**Crystals of four elements: maximum atomic spin moment and band gap**

The values in the table are computed ones: the maximum atomic spin moment and band gap of 6 crystals of four elements, from HSE03 runs in the unnamed plane-wave code. We did not relax the structures with the same method. They had been relaxed with PBE before these calculations.

| crystal | structure | max. spin moment of an atom (μB) | band gap (eV) |
|---|---|---|---|
| LaGdV2O6 | P4/mmm | 7.016 | 0.000 |
| KLaV2O6 | P4/mmm | 0.870 | 0.000 |
| Mg2ZnCuO4 | R3m | 0.648 | 0.000 |
| Li2Mn3CdO8 | R-3m | 2.705 | 2.693 |
| Na2MgMn3O8 | R-3m | 2.732 | 2.783 |
| Li2MgMn3O8 | R-3m | 2.691 | 3.272 |

Taken side by side, the maximum atomic spin moment and the band gap of these crystals scatter without a clear pattern. Of the crystals in the table, 3 contain manganese. Their mean band gap is 2.916 eV, while the others have a mean of 0.000 eV.

Calculations of this kind do not tell us whether all of these crystals can actually be made. Some of them exist only on paper.